# Crystals that contain titanium: minimum optical phonon frequency, longitudinal speed of sound and Debye temperature

We calculated the minimum optical phonon frequency, longitudinal speed of sound and Debye temperature of 11 crystals that contain titanium with PET-OMat-S, using UPET. The results are shown in the table below.

\begin{tabular}{lrrr}
\hline
crystal & min. optical phonon at Γ (cm⁻¹) & longitudinal speed of sound (km/s) & elastic Debye temperature (K) \\
\hline
TiReSnTe6 (Cm) & 40.5 & 2.37 & 143 \\
TiAgPt2 (P-6m2) & 49.3 & 3.72 & 227 \\
Ti3Cu2Mo (P-3m1) & 93.8 & 5.20 & 308 \\
TiTaMo2Si4 (Pmm2) & 56.3 & 5.96 & 401 \\
TiNbSi2 (Pmmm) & -90.3 & 6.62 & 464 \\
TiMoN (I4\_1md) & 121.8 & 6.58 & 473 \\
Zr2TiMoN2 (Amm2) & 71.7 & 6.85 & 509 \\
ZrHf2TiN4 (C2/m) & 116.2 & 6.50 & 544 \\
ZrTi2TaSi8 (C222) & 107.0 & 7.11 & 576 \\
ZrHfTiN3 (C2/m) & 119.8 & 6.84 & 576 \\
Ti4VC5 (R-3m) & 135.7 & 9.76 & 891 \\
\hline
\end{tabular}

The minimum optical phonon frequency and the Debye temperature tend to go together here. In most cases, a crystal whose minimum optical phonon frequency is higher also has a Debye temperature that is higher, although there can be exceptions. TiMoN does not follow this pattern. Its minimum optical phonon frequency of 121.8 cm⁻¹ is higher than the 107.0 cm⁻¹ of ZrTi2TaSi8, yet its Debye temperature, 473 K, is lower than that of ZrTi2TaSi8 (576 K). We find another exception in TiAgPt2 and TiNbSi2. Although the minimum optical phonon frequency is higher for TiAgPt2 (49.3 cm⁻¹) than for TiNbSi2 (-90.3 cm⁻¹), the Debye temperature of TiAgPt2, 227 K, is lower than that of TiNbSi2, which is 464 K. In this table, a negative phonon frequency is how an imaginary frequency is written. An imaginary frequency tells us that the structure is not stable in this form.